### Computed substitution energy, distance to the site's neighbours and change in volume per atom for point defects in crystals that contain silicon

The table below lists the substitution energy, distance to the site's neighbours and change in volume per atom of 9 point defects in crystals that contain silicon, as calculated with SevenNet-l3i5 in SevenNet.

| crystal | crystal structure | defect | substitution energy (eV) | mean distance to neighbours (Å) | change in volume (%) |
|---|---|---|---|---|---|
| Ni2PdPtSi4 | Pm | Au-doped, cell of 32 atoms | 1.973 | 2.68 | 0.890 |
| TiVSi4 | P2_1/m | Mo-doped, cell of 24 atoms | −0.060 | 2.63 | 0.958 |
| MoSi2 | I4/mmm | V-doped, cell of 27 atoms | 0.322 | 2.61 | −0.664 |
| Si7Ge | Amm2 | In-doped, cell of 32 atoms | 0.957 | 2.55 | 1.619 |
| Si | diamond | Ge-doped, cell of 54 atoms | 0.045 | 2.41 | 0.279 |
| Si5SnC6 | P3m1 | In-doped, cell of 48 atoms | 0.458 | 2.16 | −0.094 |
| Si3Sn3N8 | P-6 | In-doped, cell of 28 atoms | 3.795 | 2.11 | 4.187 |
| Si5GeN8 | I-4 | O-doped, cell of 28 atoms | −0.895 | 1.90 | 0.897 |
| SiO2 | P3_121 | H-doped, cell of 27 atoms | 5.922 | 1.64 | 0.482 |

No crystal in the table exceeded In-doped Si3Sn3N8 in change in volume per atom (4.187 %), and none fell below V-doped MoSi2 (−0.664 %). Within this table, the change in volume per atom showed no consistent dependence on the substitution energy.

The defects carried no charge, and their energies were taken relative to the pure elements with which atoms were exchanged.